## Crystals that contain silicon: volume per atom and density

Each of the 11 crystals that contain silicon in the table was calculated with PBE+SOC in VASP, and the rows give the resulting volume per atom and density.

| crystal | structure | volume per atom (Å³) | density (g/cm³) |
|---|---|---|---|
| OsSi | P2_13 | 13.753 | 13.2 |
| WMoSiC | P3m1 | 12.626 | 10.5 |
| FeSi | P2_13 | 11.005 | 6.3 |
| SiGe | NiAs type | 18.422 | 4.5 |
| Si2GeSn | P3m1 | 25.088 | 4.1 |
| SiGe | wurtzite | 22.104 | 3.8 |
| SiGe | zinc blende | 22.116 | 3.8 |
| SiGe | Amm2 | 22.116 | 3.8 |
| SiGe | Imm2 | 22.120 | 3.8 |
| SiGe | Pmm2 | 22.122 | 3.8 |
| Si3Sn | P3m1 | 24.023 | 3.5 |

Of all crystals in the table, OsSi has the highest density, at 13.2 g/cm³, and Si3Sn the lowest, at 3.5 g/cm³. Crystals with a larger volume per atom tend to have a lower density.

The volume per atom of Si2GeSn is larger than that of SiGe (wurtzite), 25.088 Å³ compared with 22.104 Å³, and still its density is higher: 4.1 g/cm³ for Si2GeSn, 3.8 g/cm³ for SiGe (wurtzite). Why is Si2GeSn denser than SiGe (wurtzite) when its volume per atom is larger? Its atoms are heavier on average, at 61.9 u against 50.4 u. A further exception is OsSi: its volume per atom of 13.753 Å³ is larger than that of FeSi (11.005 Å³), yet its density of 13.2 g/cm³ is higher than that of FeSi, which is 6.3 g/cm³. The higher density of OsSi comes from its heavier atoms. Their mean mass is 109.2 u, while that of FeSi is 42.0 u, and this more than makes up for the larger volume per atom of OsSi. For the 7 crystals that contain germanium, the density averages 3.9 g/cm³. The others average 8.4 g/cm³.